Calculated elastic constant C11, bulk modulus, shear modulus and Poisson's ratio of crystals that contain strontium

For each of 6 crystals that contain strontium, the table records the elastic constant C11, bulk modulus, shear modulus and Poisson's ratio as calculated with PW91 in SIESTA 5.4.2.

```
crystal             C11 (GPa)  bulk modulus (GPa)  shear modulus (GPa)  Poisson's ratio
SrTi2PbO6 (Fm-3m)       319.1              183.88               107.87           0.2547
Sr2NbSnO6 (P4/mmm)      253.8              113.49                73.43           0.2339
SrGa2 (P6/mmm)          102.6               40.50                31.08           0.1944
SrCl2 (fluorite)         68.7               36.39                13.93           0.3302
SrBr2 (fluorite)         59.3               29.60                 9.93           0.3491
SrI2 (fluorite)          50.9               24.21                 7.63           0.3574
```

A higher Poisson's ratio generally goes with a lower bulk modulus in this table, with some exceptions. One exception is SrTi2PbO6: its Poisson's ratio of 0.2547 is higher than the 0.1944 of SrGa2, but its bulk modulus, 183.88 GPa, is higher than that of SrGa2, 40.50 GPa. Descending a group in one element gives the series SrCl2 0.3302, SrBr2 0.3491, SrI2 0.3574, and the Poisson's ratio rises at every step.